Computed shear modulus, minimum optical phonon frequency and elastic constant C13 in crystals of space group R3m

Shown below are 12 crystals of space group R3m with their shear modulus, minimum optical phonon frequency and elastic constant C13. All values were calculated with SevenNet-l3i5+D3(BJ) using SevenNet.

| crystal | shear modulus (GPa) | min. optical phonon at Γ (cm⁻¹) | C13 (GPa) |
|---|---|---|---|
| Zr2BrN2Cl | 25 | 86.3 | 19.88 |
| Li2AlGaGe2 | 31 | 74.9 | 46.11 |
| Ti2Si3C5 | 49 | 54.4 | 98.99 |
| Sb2Te2S | 17 | 47.5 | 41.01 |
| GaInS2 | 10 | 45.1 | 11.19 |
| BiSb3S6 | 21 | 28.2 | 34.05 |
| MgHgTeSe | 12 | 26.8 | 29.62 |
| Cs2GeI3Cl3 | 5 | 22.9 | 7.72 |
| Zn4CdTe5 | 17 | 22.7 | 31.09 |
| Mg4Cd3Se3S4 | 14 | 19.9 | 38.08 |
| Cs2SnI3Cl3 | 5 | 13.1 | 7.25 |
| Cs2PbI3Cl3 | 4 | 12.4 | 8.46 |

Of the crystals in the table, Ti2Si3C5 has the highest elastic constant C13 at 98.99 GPa, and Cs2SnI3Cl3 has the lowest, at 7.25 GPa. The shear modulus generally follows the elastic constant C13. A higher elastic constant C13 usually comes with a higher shear modulus, though not in every case. Mg4Cd3Se3S4 and Zr2BrN2Cl go against this tendency. The elastic constant C13 of Mg4Cd3Se3S4 is higher (38.08 GPa against 19.88 GPa), while its shear modulus is lower: 14 GPa against 25 GPa. The series Cs2GeI3Cl3 7.72 GPa, Cs2SnI3Cl3 7.25 GPa, Cs2PbI3Cl3 8.46 GPa differs only in one element, taken from successive rows of the same group. The elastic constant C13 does not follow a steady trend along it. Grouping the table shows a mean elastic constant C13 of 7.81 GPa among the 3 crystals that contain iodine and of 38.89 GPa among the remainder. These calculations say nothing about whether each crystal can be made, and some of the crystals exist only on paper.